The change in volume per atom and maximum atomic spin moment of point defects in crystals that contain sulfur, calculated

For 8 point defects in crystals that contain sulfur, the table shows change in volume per atom and maximum atomic spin moment. These are results of rVV10 calculations run in the unnamed code.

| crystal | crystal structure | defect | change in volume (%) | max. spin moment of an atom (μB) |
|---|---|---|---|---|
| HfS2 | CdI2 type | Au-doped, cell of 27 atoms | -0.18 | 0.2 |
| SiS2 | P2_1/c | 12.5% In | 1.99 | 0.2 |
| HfS3 | P2_1/m | Si-doped, cell of 32 atoms | 0.48 | 0.6 |
| V3WTe4S4 | P3m1 | 25% I | 0.68 | 0.8 |
| CrMoS4 | P-6m2 | 25% As | 3.85 | 0.9 |
| ZrS3 | P2_1/m | 12.5% V, +2% biaxial strain in the (001) plane | -0.59 | 1.0 |
| VPt3S8 | P-3m1 | Bi-doped, cell of 36 atoms | 3.66 | 1.3 |
| PtS2 | CdI2 type | 16.7% V | -0.20 | 1.3 |

The change in volume per atom and the maximum atomic spin moment appear unrelated across this table.